For 10 films that contain cadmium, the density of states near the Fermi level, work function and surface energy were calculated with PBEsol, using VASP. The table collects the results.

\begin{tabular}{lrrrrr}
\hline
crystal & crystal structure & film & DOS within 0.2 eV of the Fermi level (states/eV per atom) & work function (eV) & surface energy (J/m²) \\
\hline
LiCdO2(11-20) & R-3m & 6.4 Å & 0.795 & 5.7 & 1.0 \\
CdCuSe2(11-20) & R3m & 4.0 Å & 0.829 & 5.7 & 0.3 \\
CdIr4(10-11) & R-3m & 4.7 Å & 1.257 & 5.1 & 2.4 \\
CdCoNiGe(110) & P4mm & 6.0 Å & 0.834 & 4.6 & 1.3 \\
CdAgSb(110) & half-Heusler & 6.9 Å & 0.414 & 4.6 & 0.6 \\
NbCd3(111) & Cu3Au type & 4.9 Å & 1.073 & 4.2 & 1.3 \\
Zr3Cd(111) & Cu3Au type & 10.1 Å & 1.199 & 4.1 & 1.7 \\
LiCdSn(11-20) & P6\_3/mmc & 4.8 Å & 0.480 & 4.1 & 0.5 \\
ZrCd2(110) & I4/mmm & 6.6 Å & 0.963 & 4.0 & 1.3 \\
TiCd(100) & P4/nmm & 8.6 Å & 1.050 & 3.9 & 1.4 \\
\hline
\end{tabular}

The surface energy and the density of states near the Fermi level tend to rise together: a higher surface energy usually comes with a higher density of states near the Fermi level. The tendency does not hold for CdAgSb(110) and CdCuSe2(11-20). The surface energy of CdAgSb(110) is higher (0.6 J/m² against 0.3 J/m²), but its density of states near the Fermi level is lower (0.414 states/eV per atom against 0.829 states/eV per atom). Of all entries, CdIr4(10-11) shows the highest density of states near the Fermi level and CdAgSb(110) the lowest density of states near the Fermi level.